**Computed densities of states near the Fermi level of crystals of two elements**

For 13 crystals of two elements, the following table gives the densities of states near the Fermi level. These values come from calculations with MS2, carried out in VASP. It should be kept in mind that the geometries come from a prior relaxation with r2SCAN. The mean atomic mass requires no calculation of the crystal at all, since it follows from the formula.

```
crystal,mean atomic mass (u),DOS within 0.2 eV of the Fermi level (states/eV per atom)
MoO2 (P4_2/mnm),43,0.17
V3Si (Pm-3n),45,1.49
MoB (I4_1/amd),53,0.33
V3Ge (Pm-3n),56,1.44
V3Sn (P6_3/mmc),68,1.11
TiSe2 (rutile),69,0.13
Zr3As (P6_3/mmc),87,1.06
FeTe (NiAs type),92,1.01
PtSi (Pmmn),112,0.13
Zr3Bi (P6_3/mmc),121,1.21
PtSn4 (Ccce),134,0.31
TaW (R-3m),182,1.08
Pt2W (Cmcm),191,0.42
```

V3Sn and TiSe2 have nearly the same mean atomic mass, 68 u and 69 u, yet their density of states near the Fermi level differs clearly, at 1.11 states/eV per atom and 0.13 states/eV per atom respectively. The density of states near the Fermi level does not appear to follow the mean atomic mass in any clear way for these crystals. The 3 crystals that contain vanadium have a mean density of states near the Fermi level of 1.35 states/eV per atom, compared with 0.58 states/eV per atom for the remaining ones.